Table of minimum direct gaps for a set of crystals that contain oxygen

Using ABINIT with G0W0@LDA, we computed the minimum direct gaps for a set of 14 crystals that contain oxygen, listed in the table that follows. Structural relaxation was done in a separate step with r2SCAN, ahead of these calculations. One column, the mean atomic mass, is simply worked out from the formula rather than calculated.

| crystal | mean atomic mass (u) | minimum direct gap (eV) |
|---|---|---|
| Li2O (antifluorite) | 10 | 8.4 |
| MgO (wurtzite) | 20 | 6.1 |
| TiO2 (rutile) | 27 | 3.2 |
| ScNbO4 (Cmmm) | 34 | 3.6 |
| YScO3 (P3m1) | 36 | 6.0 |
| ZnO (rock salt) | 41 | 3.8 |
| ZnO (zinc blende) | 41 | 2.2 |
| BaTiO3 (cubic perovskite) | 47 | 3.2 |
| ScTaO4 (Cmmm) | 48 | 4.2 |
| YTaO4 (Cmmm) | 56 | 4.4 |
| YTaO4 (P-4m2) | 56 | 4.3 |
| SrHfO3 (cubic perovskite) | 63 | 6.2 |
| HfO2 (rutile) | 70 | 5.9 |
| HfO2 (fluorite) | 70 | 5.5 |

The largest minimum direct gap belongs to Li2O and the smallest minimum direct gap to ZnO (zinc blende), with 8.4 eV and 2.2 eV respectively. The minimum direct gap does not follow the mean atomic mass in any obvious way here.